Computed values: electron affinity, minimum direct gap and ionisation energy of sheets that contain antimony

This table holds calculated electron affinity, minimum direct gap and ionisation energy for 7 sheets that contain antimony. The method was HSE06, run in VASP. Before these calculations, the structures had been relaxed with r2SCAN+D3(BJ).

```
crystal,form,electron affinity (eV),minimum direct gap (eV),ionisation energy (eV)
SbI3,single layer,3.81,2.9,6.61
Sb2Te3,single layer,4.18,1.2,5.25
Sb6Te7Se2,2 layers,4.35,0.8,5.10
Bi4Sb2Te9,2 layers,4.35,0.9,5.23
BiSbTe2Se,2 layers,4.44,0.9,5.27
Sb2TeSe2,"parallel, Se over Se",4.58,1.1,5.64
Sb2Se3,3 layers,4.89,0.5,5.41
```

Sb2Se3 has the largest electron affinity in the table, at 4.89 eV. SbI3 has the smallest, at 3.81 eV. In most pairs of crystals, the one with the larger electron affinity has the smaller minimum direct gap. Check Sb2TeSe2 and Sb6Te7Se2 for yourself. Sb2TeSe2 has the larger electron affinity (4.58 eV, against 4.35 eV for Sb6Te7Se2), yet its minimum direct gap (1.1 eV) is larger than that of Sb6Te7Se2 (0.8 eV). Split the table in two. The 4 crystals that contain selenium average 4.56 eV in electron affinity. The others average 4.11 eV.